**Calculated densities of crystals of two elements**

We calculated the densities of 8 crystals of two elements with vdW-DF2, using SIESTA. The values are collected below. The column for mean atomic mass is taken from the formula of each crystal rather than calculated.

```
crystal             density (g/cm³)  mean atomic mass (u)
K2S (antifluorite)              1.8                 36.75
MgO (P4/mmm)                    2.1                 20.15
AlP (wurtzite)                  2.2                 28.98
Ti8O13 (R-3)                    3.8                 28.14
YP (rock salt)                  4.1                 59.94
Zr2Cu (I4/mmm)                  6.7                 82.00
NaHg2 (P6/mmm)                  8.9                141.39
TaCu (NiAs type)               11.7                122.25
```

The density mostly follows the mean atomic mass. A crystal whose mean atomic mass is higher usually also has a higher density. Compare K2S and Ti8O13: the mean atomic mass of K2S is higher (36.75 u against 28.14 u), while its density of 1.8 g/cm³ is lower than the 3.8 g/cm³ of Ti8O13. K2S is less dense than Ti8O13 even though its atoms are heavier. They take up more room, with a volume per atom of 34.41 Å³ against 12.29 Å³. Since density is mean atomic mass divided by volume per atom, this accounts for the difference. Across the table the density ranges from 1.8 g/cm³ for K2S to 11.7 g/cm³ for TaCu.